# Computed exciton binding energy, refractive index at 589 nm with excitons and energy of the first bright exciton of selected crystals that contain carbon

Values of exciton binding energy, refractive index at 589 nm with excitons and energy of the first bright exciton were computed with HSE06+BSE in VASP for 9 crystals that contain carbon. They are listed below. Before the calculations, the structures were relaxed using r2SCAN.

<table>
<tr><th>crystal</th><th>structure</th><th>binding energy of the lowest direct exciton (eV)</th><th>refractive index at 589 nm, with excitons</th><th>first bright exciton (eV)</th></tr>
<tr><td>LiAlC2O6</td><td>R-3</td><td>2.911</td><td>1.76</td><td>5.639</td></tr>
<tr><td>CsAlC2O6</td><td>R-3</td><td>2.976</td><td>1.69</td><td>5.742</td></tr>
<tr><td>CuCSN</td><td>R3m</td><td>0.322</td><td>2.41</td><td>3.507</td></tr>
<tr><td>CO2</td><td>P4_12_12</td><td>0.901</td><td>1.81</td><td>8.252</td></tr>
<tr><td>AgCSN</td><td>R3m</td><td>0.706</td><td>2.07</td><td>3.110</td></tr>
<tr><td>BaMgC4</td><td>Cmmm</td><td>0.620</td><td>1.98</td><td>2.999</td></tr>
<tr><td>RbAlC2O6</td><td>R-3</td><td>3.114</td><td>1.67</td><td>5.893</td></tr>
<tr><td>SrMgC4</td><td>Cmmm</td><td>0.589</td><td>2.00</td><td>3.427</td></tr>
<tr><td>CuBC4N4</td><td>P-43m</td><td>1.561</td><td>1.96</td><td>3.493</td></tr>
</table>

CO2 has the highest energy of the first bright exciton (8.252 eV) and BaMgC4 the lowest (2.999 eV). Crystals with a higher energy of the first bright exciton mostly have a lower refractive index at 589 nm with excitons. This does not hold for CuCSN and BaMgC4: CuCSN has the higher energy of the first bright exciton of the two, 3.507 eV compared with 2.999 eV, while its refractive index at 589 nm with excitons of 2.41 is higher than the 1.98 of BaMgC4. The mean energy of the first bright exciton is 6.381 eV for the 4 crystals that contain oxygen and 3.307 eV for all other crystals in the table.